# Sulfur vacancies: gap between filled and empty levels and maximum shift of a host atom

The table below lists the gap between filled and empty levels and maximum shift of a host atom of 9 sulfur vacancies, all calculated with r2SCAN+D3(BJ)-ATM in the unnamed plane-wave code.

```
crystal     crystal structure                                            defect  gap between filled and empty levels (eV)  max. shift of a host atom (Å)
Mo2SeS3                  P3m1         S vacancy (site 3 of 3), cell of 23 atoms                                     0.160                           0.04
WMo3S8                   Pmm2         S vacancy (site 1 of 4), cell of 23 atoms                                     0.346                           0.04
W3MoS8                  P-6m2         S vacancy (site 1 of 4), cell of 47 atoms                                     0.526                           0.05
Ga8Se5S3                 P3m1         S vacancy (site 1 of 3), cell of 47 atoms                                     0.680                           0.23
Ga4In2SeS5                  –  S vacancy (site 1 of 5), sheet, cell of 35 atoms                                     1.004                           0.38
Mo2SBr2                  Cmcm         S vacancy (4-fold site), cell of 29 atoms                                     1.333                           0.16
Na6S5O                   P31m         S vacancy (site 2 of 3), cell of 35 atoms                                     1.624                           1.18
BeS               zinc blende                       S vacancy, cell of 53 atoms                                     2.460                           0.11
ZnS                  wurtzite                       S vacancy, cell of 35 atoms                                     2.530                           0.55
```

The gaps between filled and empty levels and maximum shifts of a host atom broadly follow each other: where the gap between filled and empty levels is larger, the maximum shift of a host atom is mostly larger too. A case that does not fit is the comparison of the S vacancy in BeS (gap between filled and empty levels 2.460 eV, maximum shift of a host atom 0.11 Å) with the S vacancy in Ga4In2SeS5 (gap between filled and empty levels 1.004 eV, maximum shift of a host atom 0.38 Å), where the larger gap between filled and empty levels is accompanied by a smaller maximum shift of a host atom. A mean maximum shift of a host atom of 0.07 Å is found for the 4 crystals that contain molybdenum, against 0.49 Å for all other entries.